This table holds calculated work function and density of states near the Fermi level of 18 sheets that contain niobium. Method: LDA, program: VASP 6.6.1. All geometries come from an earlier relaxation with PBE+D3(BJ).

\begin{tabular}{lrrr}
\hline
crystal & form & work function (eV) & DOS within 0.2 eV of the Fermi level (states/eV per atom) \\
\hline
TaNbO4 & 2 layers & 7.30 & 0.518 \\
NbS2 & 2 layers & 6.35 & 0.828 \\
NbMoS4 & 3 layers & 6.30 & 0.503 \\
NbMo2S6 & 2 layers & 6.28 & 0.436 \\
NbWSn2S8 & single layer & 6.16 & 0.393 \\
NbWS4 & single layer & 6.13 & 0.470 \\
NbWMoS6 & single layer & 6.06 & 0.386 \\
NbSnS4 & 2 layers & 5.95 & 0.433 \\
YNbSe4 & 3 layers & 5.92 & 0.193 \\
NbSe2 & turned 180°, Se over a hollow & 5.84 & 0.866 \\
NbSbS4 & 3 layers & 5.82 & 0.176 \\
NbMoSe4 & 2 layers & 5.80 & 0.657 \\
NbWSe3S & 2 layers & 5.80 & 0.643 \\
NbSnSe2S2 & 2 layers & 5.78 & 0.431 \\
NbWSe4 & 2 layers & 5.70 & 0.554 \\
Nb4FeSe8 & single layer & 5.66 & 0.449 \\
HfNbS4 & single layer & 5.61 & 0.411 \\
NbWTe4 & 4 layers & 5.04 & 0.393 \\
\hline
\end{tabular}

The highest density of states near the Fermi level belongs to NbSe2 (0.866 states/eV per atom), the lowest to NbSbS4 (0.176 states/eV per atom). Between the work function and the density of states near the Fermi level of these crystals no clear connection appears. With almost equal work function (5.82 eV and 5.80 eV), NbSbS4 and NbMoSe4 still differ in density of states near the Fermi level, at 0.176 states/eV per atom and 0.657 states/eV per atom.